**Computed data for crystals with the antifluorite structure: longitudinal speed of sound, lattice parameter a, Poisson's ratio and elastic constant C12**

All values in the table were calculated with SevenNet-0 in SevenNet 0.13.0 and give the longitudinal speed of sound, lattice parameter a, Poisson's ratio and elastic constant C12 of 9 crystals with the antifluorite structure.

| crystal | longitudinal speed of sound (km/s) | a (Å) | Poisson's ratio | C12 (GPa) |
|---|---|---|---|---|
| Mg2Pb | 3.14 | 6.925 | 0.316 | 25.2 |
| Mg2Sn | 4.04 | 6.815 | 0.322 | 29.0 |
| Mg2Ge | 4.95 | 6.418 | 0.315 | 33.5 |
| Mg2Si | 6.48 | 6.363 | 0.322 | 40.8 |
| Ga2Au | 2.85 | 6.211 | 0.429 | 59.9 |
| Cu2Ge | 4.02 | 5.666 | 0.448 | 100.3 |
| Al2Pt | 4.54 | 5.948 | 0.397 | 112.3 |
| Pd2Si | 5.13 | 5.744 | 0.378 | 133.8 |
| Co2P | 6.22 | 5.172 | 0.373 | 162.8 |

In general, the lattice parameter a is smaller for crystals whose elastic constant C12 is higher. Compared with Cu2Ge, Al2Pt has the higher elastic constant C12 (112.3 GPa against 100.3 GPa), yet its lattice parameter a is larger, at 5.948 Å against 5.666 Å. For the 4 crystals that contain magnesium, the mean elastic constant C12 is 32.1 GPa, compared with 113.8 GPa for the rest. The elastic constant C12 drops at each step along Mg2Si 40.8 GPa, Mg2Ge 33.5 GPa, Mg2Sn 29.0 GPa, Mg2Pb 25.2 GPa, in which one element moves down its group. The elastic constant C12 ranges from 25.2 GPa for Mg2Pb to 162.8 GPa for Co2P.